The table collects PBEsol results from GPAW 26.7.0 for the electron affinity, surface energy relative to the bulk and H2 and band gap of 10 films with (110) faces.

<table>
<tr><th>crystal</th><th>crystal structure</th><th>film</th><th>electron affinity (eV)</th><th>surface energy against bulk and H2 (J/m²)</th><th>band gap (eV)</th></tr>
<tr><td>Ge3Sn(110)</td><td>C2/m</td><td>11.9 Å, H-capped</td><td>3.93</td><td>0.42</td><td>0.473</td></tr>
<tr><td>Sn(110)</td><td>diamond</td><td>9.2 Å, H-capped</td><td>3.93</td><td>0.47</td><td>0.579</td></tr>
<tr><td>Ge(110)</td><td>diamond</td><td>8.0 Å, H-capped</td><td>3.52</td><td>0.37</td><td>0.901</td></tr>
<tr><td>GeSn(110)</td><td>zinc blende</td><td>6.5 Å, H-capped</td><td>3.68</td><td>0.43</td><td>0.921</td></tr>
<tr><td>SiGe(110)</td><td>zinc blende</td><td>5.9 Å, H-capped</td><td>3.25</td><td>0.26</td><td>1.440</td></tr>
<tr><td>SiGe3(110)</td><td>C2/m</td><td>7.6 Å, H-capped</td><td>3.25</td><td>0.36</td><td>1.556</td></tr>
<tr><td>SnC(110)</td><td>zinc blende</td><td>10.7 Å, H-capped</td><td>2.80</td><td>−0.22</td><td>1.664</td></tr>
<tr><td>SiC(110)</td><td>zinc blende</td><td>9.3 Å, H-capped</td><td>3.18</td><td>−0.05</td><td>1.901</td></tr>
<tr><td>C(110)</td><td>diamond</td><td>16.4 Å, H-capped</td><td>0.96</td><td>−0.79</td><td>2.001</td></tr>
<tr><td>Si(110)</td><td>diamond</td><td>3.8 Å, H-capped</td><td>3.03</td><td>0.17</td><td>2.046</td></tr>
</table>

In most cases, the crystal with the larger electron affinity also has the higher surface energy relative to the bulk and H2. Ge3Sn(110) departs from this trend: its electron affinity is larger than that of GeSn(110) (3.93 eV against 3.68 eV), yet its surface energy relative to the bulk and H2 is lower (0.42 J/m² against 0.43 J/m²).

The 3 crystals that contain carbon have a mean surface energy relative to the bulk and H2 of −0.35 J/m², and the others one of 0.35 J/m². The highest surface energy relative to the bulk and H2 belongs to Sn(110), with 0.47 J/m². At the other end, the surface energy relative to the bulk and H2 of C(110) is lowest, with −0.79 J/m².